In this exercise we work with 20 crystals that contain phosphorus, whose density and volume per atom were computed at the PBE level in the unnamed code. Keep in mind that the mean atomic mass follows from the formula alone.

```
crystal            density (g/cm³)  mean atomic mass (u)  volume per atom (Å³)
B3P2 (P4/mbm)                2.737                  18.9                 11.45
Li2Si4P (P6/mmm)             1.091                  22.5                 34.18
BP2 (P3m1)                   2.954                  24.3                 13.63
ScB2P3 (P4/mmm)              3.010                  26.6                 14.67
P4C (I-4)                    2.658                  27.2                 16.98
AlP (CsCl type)              3.172                  29.0                 15.17
AlP (P4_2/mnm)               2.198                  29.0                 21.89
Al2GaP3 (P6/mmm)             2.010                  36.1                 29.82
AlGa3P4 (P-43m)              3.579                  45.0                 20.88
RbP2 (Pmmm)                  3.368                  49.1                 24.23
GaP (P4/nmm)                 4.190                  50.3                 19.95
ScGa3P2 (P4/mmm)             3.777                  52.7                 23.16
Ga4AsP3 (P-43m)              4.307                  55.8                 21.53
Sn3P4 (P4/mmm)               5.036                  68.6                 22.61
Ga3InAsP (P4/mmm)            4.872                  71.6                 24.42
InP (P4/mmm)                 5.497                  72.9                 22.02
GeSn2P2 (I4/mmm)             5.279                  74.4                 23.40
GaIn3P2 (P6/mmm)             3.916                  79.4                 33.65
IrP (rock salt)             12.376                 111.6                 14.97
CrAu3P (Pm-3m)              10.609                 134.8                 21.09
```

Mean atomic mass and density tend to move together here, a higher mean atomic mass mostly coming with a higher density. Compare Al2GaP3 with BP2. With 36.1 u against 24.3 u, Al2GaP3 has the higher mean atomic mass, and still its density is lower: 2.010 g/cm³ against 2.954 g/cm³. Comparing Al2GaP3 with BP2, we see that Al2GaP3 has the heavier atoms and yet the lower density. This follows from the room they take up, 29.82 Å³ per atom against 13.63 Å³, because density is mean atomic mass over volume per atom.